**Debye temperature and electronic permittivity of crystals that contain calcium**

We calculate the Debye temperature and electronic permittivity of 9 crystals that contain calcium with PBEsol, running the unnamed code, and collect the results in this table. The calculations do not produce the mean atomic mass. We compute it from the formula.

| crystal | structure | mean atomic mass (u) | elastic Debye temperature (K) | electronic relative permittivity |
|---|---|---|---|---|
| CaMg5Se6 | Cm | 53 | 212.1 | 4.7 |
| CaMg2ZnCd2S6 | Cm | 48 | 241.3 | 5.0 |
| CaPbCl4 | R-3m | 65 | 200.4 | 4.0 |
| BaCaSn2O6 | P4/mmm | 51 | 519.1 | 4.6 |
| Ba4CaO5 | I4/m | 67 | 322.9 | 4.3 |
| CaMgAlAgS4 | I-4 | 41 | 238.1 | 4.9 |
| Ca5MgSe6 | Cm | 58 | 142.9 | 4.1 |
| Ca2LaTaO6 | C2/m | 50 | 413.4 | 4.5 |
| Ca2AlAgS4 | I-42m | 43 | 153.2 | 4.8 |

CaPbCl4 shows the lowest electronic permittivity (4.0), while CaMg2ZnCd2S6 shows the highest (5.0). In most cases, a crystal whose electronic permittivity is higher has a lower mean atomic mass. The tendency does not hold for CaMg5Se6 and Ca2LaTaO6. Although CaMg5Se6 has a higher electronic permittivity (4.7, against 4.5 for Ca2LaTaO6), its mean atomic mass of 53 u is higher than the 50 u of Ca2LaTaO6. Averaged over the 3 crystals that contain sulfur, the electronic permittivity comes to 4.9. The other crystals give a mean of 4.4.